Survey of volume per atom, density and formation energy in crystals of space group P2_1

Using the unnamed code with PBEsol, we computed the volume per atom, density and formation energy for a set of 7 crystals of space group P2_1, listed in the table that follows. The mean atomic mass in the table is not a calculated result but follows directly from each formula.

| crystal | volume per atom (Å³) | density (g/cm³) | formation energy (eV/atom) | mean atomic mass (u) |
|---|---|---|---|---|
| Ru2TeSe3 | 18.4 | 8.53 | -0.42 | 94 |
| ZnH4SN2 | 10.0 | 2.69 | -0.36 | 16 |
| Mg2SiSnN4 | 12.2 | 4.29 | -0.83 | 31 |
| Pd2TeSeS2 | 21.7 | 6.17 | -0.29 | 81 |
| HfSi2GeO8 | 18.0 | 3.34 | -2.62 | 36 |
| PdRuSi2 | 13.1 | 8.35 | -0.66 | 66 |
| PdMoGe2 | 15.1 | 9.54 | -0.28 | 87 |

Sorting the table by mean atomic mass shows that the volume per atom mostly increases along with it, in the sense that a higher mean atomic mass tends to go with a larger volume per atom. Not every crystal fits, though. Ru2TeSe3 has a mean atomic mass of 94 u against 81 u for Pd2TeSeS2, but its volume per atom, at 18.4 Å³, is smaller than the 21.7 Å³ of Pd2TeSeS2. The volume per atom spans from 10.0 Å³ for ZnH4SN2 up to 21.7 Å³ for Pd2TeSeS2.